Lattice parameter b, lattice parameter a and formation energy of crystals of space group Pmc2_1 that contain germanium

Below are the lattice parameter b, lattice parameter a and formation energy of 7 crystals of space group Pmc2_1 that contain germanium. They were calculated with UPET, using PET-MAD-S 1.6.

| crystal | b (Å) | a (Å) | formation energy (eV/atom) |
|---|---|---|---|
| Th2SiGe | 5.8948 | 4.1286 | −0.782 |
| Pt2SiGe | 6.0210 | 3.6409 | −0.566 |
| PdPtSiGe | 6.1703 | 3.5602 | −0.523 |
| Si2GeC | 6.1774 | 3.3304 | 0.179 |
| PtIrGe2 | 6.2229 | 3.6837 | −0.422 |
| Pd2SiGe | 6.2500 | 3.4829 | −0.445 |
| Y2MgGeSb | 7.6092 | 4.2484 | −0.878 |

At 4.2484 Å, Y2MgGeSb showed the largest lattice parameter a of the table. Si2GeC showed the smallest lattice parameter a, at 3.3304 Å. Crystals with a larger lattice parameter a mostly had a lower formation energy. PtIrGe2 was an exception when compared with PdPtSiGe. Its lattice parameter a was larger, 3.6837 Å against 3.5602 Å, and yet its formation energy was higher, −0.422 eV/atom against −0.523 eV/atom.